### Calculation results for crystals of space group Fm-3m that contain oxygen, density and lattice parameter a

Calculations with PW91 in VASP gave the density and lattice parameter a of 11 crystals of space group Fm-3m that contain oxygen. These values are collected in the table.

```
crystal    density (g/cm³)   a (Å)
TaTlPb2O6            10.02  8.4037
TaPb2BiO6             9.44  8.5883
ScTaPb2O6             8.92  8.1842
SrSn2PbO6             7.49  8.2274
Ba2ZrHfO6             7.09  8.4329
Ba2NbRuO6             6.95  8.1406
TiCd2SiO6             6.29  7.4833
BaCaRu2O6             6.29  7.9504
Ba2TiSiO6             6.20  7.8220
SrCaSn2O6             5.60  8.1766
Ca2TiSiO6             4.01  7.4775
```

The density ranges from 4.01 g/cm³ for Ca2TiSiO6 to 10.02 g/cm³ for TaTlPb2O6. Where the density is higher, the lattice parameter a is mostly larger too. TiCd2SiO6 is an exception. Its density is higher than that of SrCaSn2O6, 6.29 g/cm³ against 5.60 g/cm³. Yet its lattice parameter a is smaller, 7.4833 Å against 8.1766 Å. The tendency fails for ScTaPb2O6 and Ba2ZrHfO6 too. With 8.92 g/cm³ against 7.09 g/cm³, ScTaPb2O6 has the higher density. Its lattice parameter a, 8.1842 Å, is smaller than the 8.4329 Å found for Ba2ZrHfO6. Of the crystals listed, 3 contain tantalum. Their density averages 9.46 g/cm³, against 6.24 g/cm³ for the others. Not every crystal here is known to be makeable. Some exist only on paper. Calculations like these cannot settle that.